# Crystals of space group R3m: volume per atom and elastic constant C12

Below are MACE-MPA-0 results for 13 crystals of space group R3m. The calculations were run in MACE and give the volume per atom and elastic constant C12 of each crystal.

| crystal | volume per atom (Å³) | C12 (GPa) |
|---|---|---|
| Ga2In2Sb3P | 30.740 | 34 |
| Si2Ge5Sn3 | 25.902 | 49 |
| Al5SbAs4 | 24.449 | 52 |
| Al6GaAs6P | 23.018 | 61 |
| Zn7Se3S4 | 21.691 | 43 |
| Ga8As4P3N | 20.968 | 48 |
| MgSeO | 16.442 | 108 |
| AlIn4N5 | 14.981 | 85 |
| Sc4ZnCdO8 | 13.137 | 101 |
| ScZn3InO6 | 12.918 | 121 |
| Co3NiRu3 | 12.503 | 157 |
| Ta2Nb2VC5 | 10.904 | 194 |
| Ti2Nb2VN5 | 9.897 | 167 |

Crystals with a higher elastic constant C12 tend to have a smaller volume per atom. The trend is not strict. An example against the trend is Si2Ge5Sn3. Its elastic constant C12 of 49 GPa exceeds the 43 GPa of Zn7Se3S4. Its volume per atom of 25.902 Å³ is nonetheless larger than that of Zn7Se3S4, which is 21.691 Å³. Al5SbAs4 and Ga8As4P3N likewise depart from the tendency. Of the two, Al5SbAs4 has the higher elastic constant C12 (52 GPa against 48 GPa). Its volume per atom (24.449 Å³) is still larger than that of Ga8As4P3N (20.968 Å³). The elastic constant C12 of Ta2Nb2VC5 is the highest in this set, at 194 GPa. At the other end, Ga2In2Sb3P has an elastic constant C12 of 34 GPa. These calculations say nothing about whether all the crystals can be made. A few of them exist only on paper.